## Results for films with (110) faces: minimum direct gap, mean nearest-neighbour distance and surface energy

For each of 14 films with (110) faces, the minimum direct gap, mean nearest-neighbour distance and surface energy were calculated with PBEsol using VASP 6.6.1 and are given in the table below.

| crystal | crystal structure | film | minimum direct gap (eV) | mean nearest-neighbour distance (Å) | surface energy (J/m²) |
|---|---|---|---|---|---|
| HgS(110) | zinc blende | 12.5 Å | 0.41 | 2.489 | 0.23 |
| HgTe(110) | zinc blende | 9.2 Å | 0.60 | 2.764 | 0.18 |
| SnS(110) | Pnma | 9.4 Å | 0.68 | 2.550 | 0.45 |
| ZnSnAs2(110) | I-42d | 4.1 Å | 1.22 | 2.465 | 0.55 |
| CdSe(110) | zinc blende | 8.6 Å | 1.35 | 2.590 | 0.33 |
| ZnCdTe2(110) | I-42d | 8.9 Å | 1.60 | 2.641 | 0.30 |
| BSb(110) | zinc blende | 3.7 Å | 1.63 | 2.188 | 1.10 |
| Ba2S3(110) | I4_1md | 6.2 Å | 1.65 | 2.636 | 0.52 |
| NaSbO2(110) | C2/c | 9.2 Å | 1.73 | 2.062 | 0.34 |
| GaP(110) | zinc blende | 3.9 Å | 2.00 | 2.282 | 0.70 |
| YAl2N3(110) | Cmc2_1 | 10.0 Å | 2.07 | 1.922 | 1.76 |
| YVO4(110) | I4_1/amd | 10.1 Å | 2.75 | 1.801 | 0.80 |
| CaV2O6(110) | C2/m | 6.8 Å | 2.87 | 1.752 | 0.47 |
| SiO2(110) | rutile | 11.8 Å | 3.89 | 1.732 | 1.35 |

The surface energy is highest for YAl2N3(110), at 1.76 J/m², and lowest for HgTe(110), at 0.18 J/m². Most crystals with a larger mean nearest-neighbour distance show a lower surface energy. The tendency does not hold for BSb(110) and CaV2O6(110). Although BSb(110) has the larger mean nearest-neighbour distance, 2.188 Å against 1.752 Å, its surface energy of 1.10 J/m² is higher than the 0.47 J/m² of CaV2O6(110). The mean nearest-neighbour distance of CaV2O6(110), 1.752 Å, is close to that of SiO2(110), 1.732 Å. Their surface energies differ clearly: 0.47 J/m² against 1.35 J/m².